The table lists the minimum optical phonon frequency and Poisson's ratio of 10 crystals that contain phosphorus, calculated with r2SCAN+rVV10 in VASP 6.6.1.

\begin{tabular}{lrr}
\hline
crystal & min. optical phonon at Γ (cm⁻¹) & Poisson's ratio \\
\hline
BP (P6\_3/mmc) & 49.08 & 0.223 \\
InBSbP (R3m) & 66.21 & 0.246 \\
AlGa2SbP2 (P3m1) & 41.77 & 0.250 \\
AlGaSbP (Pmm2) & 57.96 & 0.255 \\
Al3As2P (I-4m2) & 91.90 & 0.262 \\
Al3AsP2 (P3m1) & 82.46 & 0.262 \\
AlGaBiP (Pmm2) & 51.49 & 0.265 \\
Al2In2SbP3 (Pm) & 22.19 & 0.282 \\
Al3P2N (P3m1) & 98.67 & 0.284 \\
In3As2P (I-4m2) & 51.26 & 0.293 \\
\hline
\end{tabular}

A plot of the minimum optical phonon frequency against the Poisson's ratio would show no clear trend for this set. Among these crystals, the Poisson's ratio is highest for In3As2P, at 0.293, and lowest for BP, at 0.223. The Poisson's ratio hardly distinguishes Al2In2SbP3 from Al3P2N, at 0.282 and 0.284. The minimum optical phonon frequency, at 22.19 cm⁻¹ and 98.67 cm⁻¹, does.